Using UPET 0.3.1 with PET-OMat-S, we computed surface energy and mean nearest-neighbour distance for 15 films with (10-10) faces. The values follow.

<table>
<tr><th>crystal</th><th>crystal structure</th><th>film</th><th>surface energy (J/m²)</th><th>mean nearest-neighbour distance (Å)</th></tr>
<tr><td>SiC(10-10)</td><td>NiAs type</td><td>7.4 Å</td><td>2.571</td><td>1.986</td></tr>
<tr><td>ZrHf2Ta3N6(10-10)</td><td>P-62m</td><td>4.6 Å</td><td>2.157</td><td>2.049</td></tr>
<tr><td>Zr2TaC3(10-10)</td><td>P-3m1</td><td>5.6 Å</td><td>3.008</td><td>2.117</td></tr>
<tr><td>NbN(10-10)</td><td>NiAs type</td><td>5.0 Å</td><td>1.556</td><td>2.153</td></tr>
<tr><td>CoCu(10-10)</td><td>NiAs type</td><td>4.3 Å</td><td>1.780</td><td>2.376</td></tr>
<tr><td>MgSiP2(10-10)</td><td>R-3m</td><td>4.1 Å</td><td>0.709</td><td>2.395</td></tr>
<tr><td>TiCrP(10-10)</td><td>P-62m</td><td>22.2 Å</td><td>2.362</td><td>2.396</td></tr>
<tr><td>Fe3Co3NiPd2(10-10)</td><td>P31m</td><td>15.4 Å</td><td>1.895</td><td>2.462</td></tr>
<tr><td>CoRh(10-10)</td><td>NiAs type</td><td>4.5 Å</td><td>1.983</td><td>2.469</td></tr>
<tr><td>ZrMn2(10-10)</td><td>P6_3/mmc</td><td>4.2 Å</td><td>2.100</td><td>2.481</td></tr>
<tr><td>Al3Pt2(10-10)</td><td>P-3m1</td><td>7.3 Å</td><td>1.772</td><td>2.489</td></tr>
<tr><td>NiSb(10-10)</td><td>NiAs type</td><td>6.9 Å</td><td>0.837</td><td>2.505</td></tr>
<tr><td>CoPdSn2(10-10)</td><td>P-3m1</td><td>10.2 Å</td><td>0.953</td><td>2.596</td></tr>
<tr><td>Na2Pt(10-10)</td><td>P6_3/mmc</td><td>16.9 Å</td><td>0.523</td><td>2.808</td></tr>
<tr><td>Na3Sb(10-10)</td><td>P6_3/mmc</td><td>13.9 Å</td><td>0.591</td><td>3.014</td></tr>
</table>

Of all entries, Na3Sb(10-10) has the largest mean nearest-neighbour distance, at 3.014 Å, and SiC(10-10) the smallest, at 1.986 Å. Broadly, a crystal with a larger mean nearest-neighbour distance has a lower surface energy. This does not hold for ZrMn2(10-10) and NbN(10-10). Although ZrMn2(10-10) has the larger mean nearest-neighbour distance (2.481 Å against 2.153 Å), its surface energy of 2.100 J/m² is higher than the 1.556 J/m² of NbN(10-10). Similar mean nearest-neighbour distance, different surface energy: ZrMn2(10-10) has 2.481 Å and 2.100 J/m², NiSb(10-10) has 2.505 Å and 0.837 J/m².